The following table contains calculated volume per atom and density for 15 crystals of space group Cm that contain arsenic. The calculations were done with PBEsol in GPAW. The column with the mean atomic mass is determined by the formula of each crystal rather than by the calculations.

| crystal | mean atomic mass (u) | volume per atom (Å³) | density (g/cm³) |
|---|---|---|---|
| In7As2P3N2 | 76.75 | 22.64 | 5.6 |
| Ga4Sb3As | 89.89 | 27.13 | 5.5 |
| AlGaIn8As10 | 88.22 | 26.98 | 5.4 |
| Ga4SbAs3 | 78.18 | 24.37 | 5.3 |
| AlGa3In2As6 | 76.28 | 24.61 | 5.1 |
| Al2In4SbAs5 | 84.13 | 27.18 | 5.1 |
| Al2Ga3Sb4As | 82.51 | 27.57 | 5.0 |
| AlGa2SbAs2 | 73.01 | 24.79 | 4.9 |
| Al2Ga3InAs6 | 68.96 | 23.77 | 4.8 |
| Al3In3Sb2As2P2 | 73.39 | 26.13 | 4.7 |
| Al3In5AsP7 | 59.17 | 23.66 | 4.2 |
| Al5InAs6 | 58.27 | 23.71 | 4.1 |
| Al5SbAs4 | 55.64 | 24.09 | 3.8 |
| Ca2Si2AsP2Br3 | 51.29 | 25.73 | 3.3 |
| Al3AsP2 | 36.30 | 21.30 | 2.8 |

- Looking at the mean atomic masses and densities together, a higher mean atomic mass is mostly accompanied by a higher density.
- This does not hold for Al2In4SbAs5 and In7As2P3N2. Although the mean atomic mass of Al2In4SbAs5 is higher (84.13 u compared with 76.75 u), its density of 5.1 g/cm³ is lower than the 5.6 g/cm³ of In7As2P3N2.
- The lower density of Al2In4SbAs5 compared with In7As2P3N2 comes from its volume per atom, 27.18 Å³ against 22.64 Å³. This outweighs the heavier atoms of Al2In4SbAs5.
- Of the crystals in the table, In7As2P3N2 has the highest density (5.6 g/cm³) and Al3AsP2 the lowest (2.8 g/cm³).
- The mean density is 5.1 g/cm³ among the 7 crystals that contain gallium and 4.2 g/cm³ among the others.

Whether all of these crystals can be prepared is not something these calculations show. Several exist only as hypothetical structures.